# Point defects in crystals that contain tin and their calculated defect formation energy and density of states near the Fermi level

The following table holds calculated values. It gives the defect formation energy and density of states near the Fermi level for 10 point defects in crystals that contain tin. The calculations used PBE in Quantum ESPRESSO.

```
crystal	crystal structure	defect	defect formation energy (eV)	DOS within 0.4 eV of the Fermi level (states/eV per atom)
SiGeSn2	P3m1	Sn vacancy (next to 1 Ge and 3 Sn), cell of 35 atoms	-0.056	0.257
Ti4AlMo2Sn	R-3m	Al-on-Sn antisite, cell of 32 atoms	-0.270	0.642
PtSn	NiAs type	O interstitial, cell of 33 atoms	0.152	0.377
Si4GeSnC4	P3m1	C-on-Si antisite (site 2 of 4), cell of 30 atoms	4.471	0.159
GeSn	P3m1	Sn vacancy (site 2 of 4), cell of 31 atoms	2.023	0.307
ZnSnAsP	R3m	O interstitial, cell of 29 atoms	-1.597	0.119
Ge3Sn	P-4m2	Li interstitial, cell of 33 atoms	-0.214	0.127
SiGe4Sn3	P3m1	Sn interstitial, cell of 33 atoms	0.968	0.245
Si3GeSn2C4	Cm	C-on-Si antisite (next to 4 C), cell of 30 atoms	4.679	0.107
ZnSnBi2	R3m	Sn-on-Bi antisite (next to 1 Sn and 3 Zn), cell of 28 atoms	0.314	0.254
```

Among these crystals, the density of states near the Fermi level is highest for the Al-on-Sn antisite in Ti4AlMo2Sn (0.642 states/eV per atom). It is lowest for the C-on-Si antisite in Si3GeSn2C4 (0.107 states/eV per atom). In this table, the defect formation energy and the density of states near the Fermi level show no clear relation. The mean density of states near the Fermi level is 0.200 states/eV per atom for the 6 crystals that contain germanium. It is 0.348 states/eV per atom for all other crystals.

The defect energies are for neutral defects. The atoms involved are exchanged with the pure elements.